This table gathers calculated minimum optical phonon frequency, density and maximum zone-centre phonon frequency without LO shift for 10 crystals that contain iridium. The calculations were done in MACE with MACE-MPA-0.

| crystal | structure | min. optical phonon at Γ (cm⁻¹) | density (g/cm³) | max. phonon at Γ, no LO shift (cm⁻¹) |
|---|---|---|---|---|
| TaAlAgIr | F-43m | 44.69 | 13.1 | 222.8 |
| Hf2Al3Ir | R-3m | 57.03 | 10.3 | 389.9 |
| Ti6AgIr | Pm-3 | 64.80 | 7.6 | 255.4 |
| NiIrGe2 | Pmn2_1 | 74.34 | 11.0 | 261.3 |
| NiPdIr2Si4 | Pm | 79.33 | 9.8 | 400.0 |
| Ta2Co5Ir | Amm2 | 84.30 | 13.8 | 248.1 |
| TaCo3Ir3Mo | Pm | 87.35 | 15.9 | 220.4 |
| Co3IrRu | I4mm | 105.60 | 12.6 | 214.4 |
| MnIrS4 | P2_1/c | 124.47 | 7.2 | 376.8 |
| MgAlIr2 | Heusler | 148.96 | 12.6 | 336.0 |

Knowing the minimum optical phonon frequency of a crystal here tells us little about its density. The highest minimum optical phonon frequency belongs to MgAlIr2 (148.96 cm⁻¹). The lowest minimum optical phonon frequency belongs to TaAlAgIr (44.69 cm⁻¹). Not every crystal in this set is necessarily one that can be made. Calculations like these do not settle that question, and some of the entries exist only on paper.